Here you'll find 11 crystals that contain antimony. For each, the elastic constant C44, minimum optical phonon frequency and estimated Vickers hardness were calculated with PBE in GPAW.

| crystal | structure | C44 (GPa) | min. optical phonon at Γ (cm⁻¹) | estimated Vickers hardness (GPa) |
|---|---|---|---|---|
| AlIn2SbP2 | I-4m2 | 34.5 | 44.5 | 4 |
| Ga2InSb3 | I-4m2 | 31.1 | 42.4 | 4 |
| GaAlSb2 | P3m1 | 22.2 | 43.3 | 4 |
| Al2GaSb2As | P3m1 | 28.2 | 44.0 | 5 |
| In2SbAs | P-4m2 | 28.6 | 43.3 | 3 |
| AlGa2Sb3 | I-4m2 | 36.6 | 53.0 | 4 |
| GaAlSb2 | R3m | 25.8 | 46.4 | 4 |
| Al2InSbAs2 | I-4m2 | 39.6 | 60.1 | 5 |
| Al3SbAs2 | I-4m2 | 44.5 | 71.3 | 5 |
| InAlSb2 | R3m | 21.4 | 40.0 | 4 |
| Al3SbAs2 | P3m1 | 31.0 | 53.6 | 5 |

Al3SbAs2 (I-4m2) comes out on top for minimum optical phonon frequency with 71.3 cm⁻¹, while InAlSb2 sits at the bottom with 40.0 cm⁻¹. Crystals with a higher minimum optical phonon frequency tend to have a higher elastic constant C44 as well. GaAlSb2 (R3m) and Ga2InSb3 go against the trend. With 46.4 cm⁻¹ against 42.4 cm⁻¹, GaAlSb2 (R3m) has the higher minimum optical phonon frequency, yet its elastic constant C44 of 25.8 GPa is lower than the 31.1 GPa of Ga2InSb3.